Crystals that contain germanium: effective hole mass, effective electron mass and band gap

The rows hold 12 crystals that contain germanium. Their effective hole mass, effective electron mass and band gap are calculated values, obtained with PBE in SIESTA 5.4.2. PBEsol was used for the relaxation that preceded these calculations. The mean atomic masses need no calculation. The formulas fix them.

| crystal | hole mass (mₑ) | electron mass (mₑ) | mean atomic mass (u) | band gap (eV) |
|---|---|---|---|---|
| ZrSi2GeO8 (P3m1) | 1.81 | 0.72 | 29 | 4.088 |
| ZrGe2SnO6 (Amm2) | 1.24 | 0.44 | 45 | 1.531 |
| Hf2GeSnO8 (Cmmm) | 1.77 | 0.33 | 56 | 1.835 |
| Mg4SiGeSn2N8 (P1) | 0.75 | 0.23 | 34 | 2.188 |
| SrSiGePbO6 (Pmmm) | 0.63 | 0.21 | 49 | 0.297 |
| GeSnO4 (Cmmm) | 1.37 | 0.17 | 43 | 0.739 |
| Hf3Ge3N8 (P-6) | 1.27 | 0.33 | 62 | 1.561 |
| HfSiGeSnO8 (C2) | 5.19 | 0.73 | 44 | 3.374 |
| SiGeSn2O8 (Immm) | 1.38 | 0.23 | 39 | 1.256 |
| MgZnGe2O4 (P3m1) | 1.25 | 0.53 | 37 | 0.761 |
| Hf2SiGeO8 (Pm) | 1.81 | 0.47 | 49 | 2.484 |
| Si7GeC8 (P3m1) | 0.63 | 0.36 | 23 | 1.956 |

The largest effective electron mass belongs to HfSiGeSnO8 (0.73 mₑ), and the smallest effective electron mass to GeSnO4 (0.17 mₑ). Where the effective electron mass is larger, the band gap is mostly larger too. MgZnGe2O4 breaks the tendency. With 0.53 mₑ, its effective electron mass is larger than the 0.23 mₑ of Mg4SiGeSn2N8. Its band gap of 0.761 eV is smaller than the 2.188 eV of Mg4SiGeSn2N8.

With PBE, expect band gaps that are usually too small compared with measurement.